# Band gap, ionisation energy and electron affinity of films that contain oxygen, calculated values

We report the band gap, ionisation energy and electron affinity of 9 films that contain oxygen. Each value was calculated with HSE06, as implemented in VASP 6.6.1. Prior to these calculations, the structures were relaxed with PBEsol.

| crystal | crystal structure | film | band gap (eV) | ionisation energy (eV) | electron affinity (eV) |
|---|---|---|---|---|---|
| Si6SeO11(10-11) | – | 14 Å, Se at the surface | 2.511 | 6.8 | 4.3 |
| SrO(110) | rock salt | 7.2 Å | 2.825 | 4.0 | 1.2 |
| Zn3Se2O(10-10) | – | 10 Å, O at the surface | 2.163 | 6.0 | 3.9 |
| LiNbO3(11-20) | R3c | 7.7 Å | 4.013 | 8.2 | 4.2 |
| SiGeO4(010) | Cmmm | 12.3 Å | 3.942 | 9.0 | 5.0 |
| TiZnO3(10-11) | R-3 | 8.4 Å | 4.445 | 7.8 | 3.4 |
| Th5Si5S4O16(110) | – | 13 Å, S at the surface | 3.282 | 6.5 | 3.2 |
| LiTaO3(11-20) | R3c | 10.3 Å | 4.977 | 7.9 | 2.9 |
| TiGeO4(001) | I4_1/a | 7.7 Å | 4.525 | 8.8 | 4.3 |

LiTaO3(11-20) has the largest band gap in the table, and Zn3Se2O(10-10) has the smallest band gap. A larger band gap is, in most cases, accompanied by a higher ionisation energy. LiTaO3(11-20) departs from this trend. Its band gap is larger than that of SiGeO4(010) (4.977 eV against 3.942 eV), yet its ionisation energy is lower (7.9 eV against 9.0 eV).